For 10 films with (100) faces, the table reports the net spin moment per atom and surface energy. All entries come from PBE calculations that we run in GPAW 26.7.0.

| crystal | crystal structure | film | net moment per atom (μB) | surface energy (J/m²) |
|---|---|---|---|---|
| MgNiF4(100) | Cmmm | 13.2 Å | 0.333 | 0.544 |
| NbCr3C4(100) | C2/m | 9.6 Å | 0.496 | 2.360 |
| Ni3Pd2(100) | C2/m | 11.2 Å | 0.584 | 1.830 |
| Ni5Ag2(100) | C2/m | 10.2 Å | 0.441 | 1.597 |
| FeRh2Sb(100) | I4/mmm | 8.1 Å | 0.927 | 1.421 |
| FeCoN(100) | Pmn2_1 | 4.2 Å | 0.962 | 1.597 |
| CoNiPt(100) | Imm2 | 5.3 Å | 1.062 | 2.103 |
| Mn2HgS3(100) | Imm2 | 4.1 Å | 1.665 | 0.313 |
| TaCrO4(100) | Cmmm | 9.8 Å | 0.499 | 1.599 |
| TaMn(100) | Cmmm | 6.4 Å | 1.107 | 2.370 |

The net spin moment per atom ranges from 0.333 μB for MgNiF4(100) to 1.665 μB for Mn2HgS3(100). We find no clear trend linking the surface energy to the net spin moment per atom across these crystals. With almost equal surface energy, 2.360 J/m² for NbCr3C4(100) and 2.370 J/m² for TaMn(100), the two crystals still differ clearly in net spin moment per atom: 0.496 μB against 1.107 μB.